Here we have 11 crystals of four elements. For each one the table gives the maximum zone-centre phonon frequency without LO shift, Poisson's ratio and formation energy. These are calculated values, from PET-OMat-S runs in UPET.

```
crystal,structure,"max. phonon at Γ, no LO shift (cm⁻¹)",Poisson's ratio,formation energy (eV/atom)
GaIn3Sb2As2,Pmm2,209.79,0.2836,-0.1587
ScGa2In3N6,Cm,618.24,0.2961,-0.3896
ZnAlSbSe,R3m,337.72,0.2719,-0.4108
Zn2Cd3HgS6,Cm,297.29,0.3363,-0.5953
Cd3Hg2SeS4,R3m,275.96,0.3498,-0.4321
Co6Pt2SiGe3,P3m1,348.83,0.4108,-0.1855
Al3GaB2N6,P3m1,1147.39,0.2973,-0.9266
TaCr2WN2,P4mm,577.44,0.2927,-0.4736
AlGa2BN4,P-42m,739.22,0.2268,-0.7305
ZnFeNiAg,Pmm2,235.80,0.3463,0.1417
Ti2TaC2N,P-3m1,647.93,0.2413,-1.1359
```

A rough rule holds in this set. A higher maximum zone-centre phonon frequency without LO shift tends to come with a lower formation energy. Treat it as a tendency only. Not every pair follows the trend. For ScGa2In3N6 the maximum zone-centre phonon frequency without LO shift is 618.24 cm⁻¹ and the formation energy is −0.3896 eV/atom. For Zn2Cd3HgS6 they are 297.29 cm⁻¹ and −0.5953 eV/atom. So ScGa2In3N6 has the higher maximum zone-centre phonon frequency without LO shift, but its formation energy is higher. A further case is Co6Pt2SiGe3 versus Cd3Hg2SeS4. Co6Pt2SiGe3 has the higher maximum zone-centre phonon frequency without LO shift, 348.83 cm⁻¹ compared with 275.96 cm⁻¹. Even so, its formation energy is higher. It comes to −0.1855 eV/atom, while Cd3Hg2SeS4 has −0.4321 eV/atom. Split the table in two. The 5 crystals that contain nitrogen have a mean maximum zone-centre phonon frequency without LO shift of 746.04 cm⁻¹. The others have a mean of 284.23 cm⁻¹.